Films that contain selenium: surface energy, ionisation energy, electron affinity and minimum direct gap

For 7 films that contain selenium, the surface energy, ionisation energy, electron affinity and minimum direct gap given here were computed at the PBEsol level using Quantum ESPRESSO 7.5.

```
crystal	crystal structure	film	surface energy (J/m²)	ionisation energy (eV)	electron affinity (eV)	minimum direct gap (eV)
Zn5TeSe3S(010)	Imm2	8.0 Å	0.4	5.28	3.762	1.521
CdHgTeSe(11-20)	P3m1	6.7 Å	0.2	5.49	4.237	1.255
BaTiAg2Se4(010)	I222	11.2 Å	0.2	5.48	4.798	0.687
CsRbSe(100)	P4/nmm	8.6 Å	0.2	3.28	1.786	1.575
Sn2Pb3Se4S(11-20)	R3m	8.5 Å	0.3	4.50	3.675	0.940
Pb3SeS2(10-10)	P-3m1	7.3 Å	0.4	5.13	4.188	1.024
MgCd3Se3S(11-20)	R3m	10.6 Å	0.4	5.84	4.294	1.543
```

The ionisation energies and electron affinities broadly follow each other: where the ionisation energy is higher, the electron affinity is mostly larger too. One departure concerns Zn5TeSe3S(010) and Pb3SeS2(10-10). The ionisation energy is 5.28 eV for Zn5TeSe3S(010) and 5.13 eV for Pb3SeS2(10-10), while the electron affinity is 3.762 eV and 4.188 eV respectively, so the electron affinity of Zn5TeSe3S(010) is smaller despite the higher ionisation energy. Among the crystals listed, BaTiAg2Se4(010) has the largest electron affinity, at 4.798 eV, while CsRbSe(100) has the smallest, at 1.786 eV.